Computed values for crystals of two elements: volume per atom and density

These are my PBE results from VASP for 13 crystals of two elements, listing the volume per atom and density of each.

| crystal | volume per atom (Å³) | density (g/cm³) |
|---|---|---|
| ZnSe3 (Pmmn) | 32.84 | 3.82 |
| Al5Cl (F-43m) | 19.53 | 2.41 |
| Tl5Ir (P-6m2) | 26.84 | 12.52 |
| SnH2 (P4/mmm) | 11.88 | 5.62 |
| Mg7Cl (Fm-3m) | 23.26 | 1.83 |
| ZrNb3 (Cu3Au type) | 19.55 | 7.86 |
| Sn3Se (Fm-3m) | 25.93 | 6.97 |
| CsW (zinc blende) | 33.74 | 7.79 |
| BeSe3 (Fm-3m) | 18.23 | 5.60 |
| SiF2 (P4/nmm) | 18.48 | 1.98 |
| DyW2 (P-4m2) | 22.60 | 12.98 |
| Ir8O15 (Pmm2) | 11.24 | 11.42 |
| LiSn2 (P2/c) | 24.66 | 5.49 |

The volume per atom ranges from 11.24 Å³ for Ir8O15 up to 33.74 Å³ for CsW. I can't see any clear relation between the volume per atom and the density in this table. The density follows from the mean atomic mass over the volume per atom. In u and Å³, that ratio times 1.6605 is the density in g/cm³. I find almost equal volume per atom values for Al5Cl and ZrNb3, 19.53 Å³ and 19.55 Å³, but a clear gap in the density, 2.41 g/cm³ against 7.86 g/cm³.